Table of maximum zone-centre phonon frequency without LO shift and electronic permittivity for crystals of space group R3m

The table lists the maximum zone-centre phonon frequency without LO shift and electronic permittivity of 14 crystals of space group R3m, all calculated with r2SCAN in the unnamed plane-wave code.

| crystal | max. phonon at Γ, no LO shift (cm⁻¹) | electronic relative permittivity |
|---|---|---|
| PbZrO3 | 559.34 | 5.4 |
| Al4GaAsP4 | 476.75 | 7.9 |
| CdS | 296.06 | 5.4 |
| HfPbO3 | 572.50 | 5.3 |
| HfSiC2 | 789.00 | 10.5 |
| YSc2GaN4 | 648.97 | 8.8 |
| SiC | 945.31 | 6.6 |
| ZnAlSbTe | 320.22 | 9.1 |
| Al2GaIn2P5 | 460.13 | 8.6 |
| YSc3GaN5 | 657.85 | 9.2 |
| YSc2InN4 | 624.35 | 8.6 |
| Al3Ga2AsP4 | 473.20 | 8.3 |
| GeC | 787.29 | 7.6 |
| CuCSN | 2200.47 | 4.6 |

The electronic permittivity ranges from 4.6 for CuCSN to 10.5 for HfSiC2. As far as this table goes, the maximum zone-centre phonon frequency without LO shift does not follow the electronic permittivity in any clear way. Averaged over the 3 crystals that contain yttrium, the electronic permittivity is 8.9, against 7.2 for the others.